Below, the shear modulus, elastic constant C44 and volume per atom are listed for 9 crystals of three elements. These values were obtained from calculations with MACE-MPA-0 in MACE 0.3.16.

```
crystal                     shear modulus (GPa)  C44 (GPa)  volume per atom (Å³)
AlFeMo (I4mm)                                78        102                 13.20
ZrVN2 (P-6m2)                               117         94                 10.36
CoNiCu (P3m1)                                80         68                 11.26
ScNiSb (half-Heusler)                        66         66                 19.00
Ti2AlN3 (P6_3mc)                             66         66                 11.47
TaAl2Co (I-4m2)                              46         50                 14.54
Ti2CoCu (P4/mmm)                             21         29                 13.86
TaNbSe8 (P422)                               32         28                 23.07
CsSnCl3 (cubic perovskite)                   11          7                 35.62
```

A tendency can be seen for the volume per atom to be smaller where the shear modulus is higher. This does not hold for ScNiSb and Ti2CoCu. The shear modulus of ScNiSb is higher (66 GPa against 21 GPa), but its volume per atom is larger, at 19.00 Å³ against 13.86 Å³. The volume per atom is largest for CsSnCl3 (35.62 Å³) and smallest for ZrVN2 (10.36 Å³).